**The change in volume per atom and distance to the site's neighbours of point defects in crystals that contain aluminium**

The table lists the change in volume per atom and distance to the site's neighbours of 10 point defects in crystals that contain aluminium. The values were calculated with PBEsol in VASP 6.6.1.

| crystal | crystal structure | defect | change in volume (%) | mean distance to neighbours (Å) |
|---|---|---|---|---|
| AlGa2N3 | P3m1 | 25% Zn | 0.941 | 1.982 |
| Mo2AlN | P6_3/mmc | 12.5% P | 3.045 | 2.298 |
| AlIn2As3 | I-4m2 | P-doped, cell of 30 atoms | -0.674 | 2.484 |
| Al2InP3 | P3m1 | Cd-doped, −2.4% biaxial strain in the (0001) plane, cell of 24 atoms | 0.510 | 2.487 |
| Al3Sb2P | Imm2 | 16.7% Si | -1.665 | 2.494 |
| Al4CoNi3 | R-3m | Cu-doped, cell of 32 atoms | 0.708 | 2.512 |
| Al2GaP3 | Imm2 | Sn-doped, −2% biaxial strain in the (100) plane, cell of 30 atoms | 1.813 | 2.520 |
| Al3NiRu2 | Cmmm | 12.5% Fe | -1.096 | 2.690 |
| AlGaBi2 | P-4m2 | Sn-doped, cell of 32 atoms | 1.557 | 2.923 |
| Al6Ag | C2/m | 8.33% Pb | 8.454 | 3.105 |

Of the crystals in the table, Al6Ag with 8.33% Pb has the largest change in volume per atom, at 8.454 %. Al3Sb2P with 16.7% Si has the smallest, at -1.665 %. Knowing the change in volume per atom of a crystal in this table says little about its distance to the site's neighbours.